The table lists the elastic constant C11 and density of states near the Fermi level of 9 crystals that contain tungsten, which we calculate with PBEsol in VASP 6.6.1. The column of mean atomic masses needs no calculation, since the formula fixes it.

```
crystal           mean atomic mass (u)  C11 (GPa)  DOS within 0.2 eV of the Fermi level (states/eV per atom)
Au7W (Fm-3m)                    195.33      206.1                                                        1.2
RuWGe2 (Heusler)                107.54      332.8                                                        1.1
TaRuW2 (F-43m)                  162.43      456.6                                                        0.7
TaW (CsCl type)                 182.39      391.3                                                        0.7
Ti2InW (P4/mmm)                  98.60      247.4                                                        0.7
W2SiB (P-6m2)                   101.64      315.6                                                        0.6
WMoC (R3m)                       97.27      519.5                                                        0.5
WMoB2 (I-4m2)                    75.35      589.1                                                        0.3
TaWN (P4/nmm)                   126.27      610.8                                                        0.2
```

TaWN has the highest elastic constant C11 in the table, 610.8 GPa, and Au7W has the lowest elastic constant C11, 206.1 GPa. In most cases, a higher elastic constant C11 goes with a lower density of states near the Fermi level. RuWGe2 and Ti2InW go against this tendency. The elastic constant C11 of RuWGe2 is higher (332.8 GPa against 247.4 GPa), yet its density of states near the Fermi level is higher (1.1 states/eV per atom against 0.7 states/eV per atom).